### Crystals of space group P6_3/mmc: lattice parameter a, maximum zone-centre phonon frequency without LO shift and band gap

Below are 10 crystals of space group P6_3/mmc. Their lattice parameter a, maximum zone-centre phonon frequency without LO shift and band gap were calculated with r2SCAN+D4. The program was the unnamed code. The column with the mean atomic mass needs no calculation. The formula determines it.

```json
[
  {"crystal": "AlN", "a (Å)": 3.2848, "mean atomic mass (u)": 20.49, "max. phonon at Γ, no LO shift (cm⁻¹)": 711, "band gap (eV)": 4.1},
  {"crystal": "GaN", "a (Å)": 3.2948, "mean atomic mass (u)": 41.87, "max. phonon at Γ, no LO shift (cm⁻¹)": 675, "band gap (eV)": 2.0},
  {"crystal": "AlAgS2", "a (Å)": 3.5092, "mean atomic mass (u)": 49.74, "max. phonon at Γ, no LO shift (cm⁻¹)": 501, "band gap (eV)": 2.1},
  {"crystal": "AlAuS2", "a (Å)": 3.5199, "mean atomic mass (u)": 72.02, "max. phonon at Γ, no LO shift (cm⁻¹)": 512, "band gap (eV)": 1.9},
  {"crystal": "LiAlS2", "a (Å)": 3.5475, "mean atomic mass (u)": 24.51, "max. phonon at Γ, no LO shift (cm⁻¹)": 682, "band gap (eV)": 2.4},
  {"crystal": "GaS", "a (Å)": 3.5800, "mean atomic mass (u)": 50.89, "max. phonon at Γ, no LO shift (cm⁻¹)": 366, "band gap (eV)": 1.9},
  {"crystal": "GaSe", "a (Å)": 3.7556, "mean atomic mass (u)": 74.35, "max. phonon at Γ, no LO shift (cm⁻¹)": 310, "band gap (eV)": 1.5},
  {"crystal": "CuInS2", "a (Å)": 3.8525, "mean atomic mass (u)": 60.62, "max. phonon at Γ, no LO shift (cm⁻¹)": 449, "band gap (eV)": 1.3},
  {"crystal": "InSe", "a (Å)": 4.0275, "mean atomic mass (u)": 96.90, "max. phonon at Γ, no LO shift (cm⁻¹)": 227, "band gap (eV)": 0.9},
  {"crystal": "GaTe", "a (Å)": 4.0720, "mean atomic mass (u)": 98.66, "max. phonon at Γ, no LO shift (cm⁻¹)": 288, "band gap (eV)": 0.6}
]
```

No crystal in the table has a maximum zone-centre phonon frequency without LO shift above that of AlN, which is 711 cm⁻¹. No crystal has one below that of InSe, which is 227 cm⁻¹. Crystals with a higher mean atomic mass mostly have a lower maximum zone-centre phonon frequency without LO shift. Not every pair follows the trend. For AlAuS2, the mean atomic mass is 72.02 u and the maximum zone-centre phonon frequency without LO shift is 512 cm⁻¹. For GaS, they are 50.89 u and 366 cm⁻¹. So AlAuS2 has the higher mean atomic mass but the higher maximum zone-centre phonon frequency without LO shift. Averaged over the 4 crystals that contain aluminium, the maximum zone-centre phonon frequency without LO shift is 602 cm⁻¹. Averaged over the others, it is 386 cm⁻¹. The maximum zone-centre phonon frequency without LO shift falls steadily in the series GaS 366 cm⁻¹, GaSe 310 cm⁻¹, GaTe 288 cm⁻¹. Here one element is replaced by heavier members of its group.